Crystals of space group P3m1 and their density and mean nearest-neighbour distance

Calculations with UPET at the PET-OMat-S level furnish the density and mean nearest-neighbour distance of the 19 crystals of space group P3m1 collected in the following table. The mean atomic mass requires no calculation, being determined by the composition.

| crystal | density (g/cm³) | mean atomic mass (u) | mean nearest-neighbour distance (Å) |
|---|---|---|---|
| AlCuIr2 | 14.147 | 119 | 2.6043 |
| Fe2NiPt | 11.838 | 91 | 2.5450 |
| In2NiAu | 10.041 | 121 | 2.6856 |
| InCu2Pd2SnBi2 | 9.667 | 124 | 2.7001 |
| In2Ni2Ag | 8.626 | 91 | 2.6074 |
| Ni3Pt2Si3Ge2 | 8.521 | 80 | 2.4024 |
| Si2SnPb5 | 6.979 | 151 | 2.7517 |
| Ti3Nb3Al2C4 | 5.466 | 44 | 2.2718 |
| In2BAs3 | 5.301 | 78 | 2.3876 |
| Zn3HgS4 | 5.007 | 66 | 2.3810 |
| Zn4TeSe2S | 4.966 | 72 | 2.4667 |
| SiGe5Sn2 | 4.929 | 79 | 2.5382 |
| AlIn2BAs4 | 4.893 | 71 | 2.4157 |
| HfSi5C6 | 4.748 | 33 | 1.9206 |
| MnZnS2 | 3.600 | 46 | 2.3858 |
| Al6As5N | 3.585 | 46 | 2.3318 |
| AlGa3P4 | 3.576 | 45 | 2.3825 |
| CaZnCdS3 | 3.380 | 52 | 2.4888 |
| Si3C | 2.708 | 24 | 2.0343 |

Taken as a whole, the table shows the mean atomic mass increasing with the density, albeit not in every case. Compare Ti3Nb3Al2C4 with AlIn2BAs4. With 5.466 g/cm³ against 4.893 g/cm³, Ti3Nb3Al2C4 has a higher density, yet its mean atomic mass of 44 u is lower than the 71 u of AlIn2BAs4. With a volume per atom of 24.1 Å³, against 13.3 Å³ for Ti3Nb3Al2C4, AlIn2BAs4 is the less dense crystal, and this difference accounts for the result despite the heavier atoms of AlIn2BAs4. Another case of this kind concerns Fe2NiPt and Si2SnPb5. Although the density of Fe2NiPt is higher (11.838 g/cm³, as opposed to 6.979 g/cm³ for Si2SnPb5), its mean atomic mass is lower, namely 91 u against 151 u. Why should Si2SnPb5 be less dense than Fe2NiPt when its atoms are heavier? The answer is the volume per atom, 36.0 Å³ for Si2SnPb5 as against 12.8 Å³, which more than offsets the greater mass. The 4 crystals that contain nickel have a mean density of 9.756 g/cm³, the remainder one of 5.530 g/cm³.